Let us work through a set of 6 crystals of space group P3m1 that contain sulfur. Their density and lattice parameter a were calculated with GPAW 26.7.0 at the revPBE+D3 level and are listed below. Unlike the other columns, the mean atomic mass was not calculated with the method above but worked out from the formula.

```
crystal  density (g/cm³)  mean atomic mass (u)  a (Å)
Zn4SeS3             4.53                    55  3.833
Zn2SeS              4.84                    60  3.877
Cd4SeS3             5.08                    78  4.175
Cd2TeS              5.46                    96  4.354
Hg4SeS3             7.72                   122  4.215
Hg2TeS              7.78                   140  4.389
```

The highest density in the table belongs to Hg2TeS (7.78 g/cm³). The lowest belongs to Zn4SeS3 (4.53 g/cm³). Here the order by density and the order by mean atomic mass are identical, row for row. A simple case is Zn4SeS3 4.53 g/cm³, Cd4SeS3 5.08 g/cm³, Hg4SeS3 7.72 g/cm³. Moving down the group, the density increases at every step.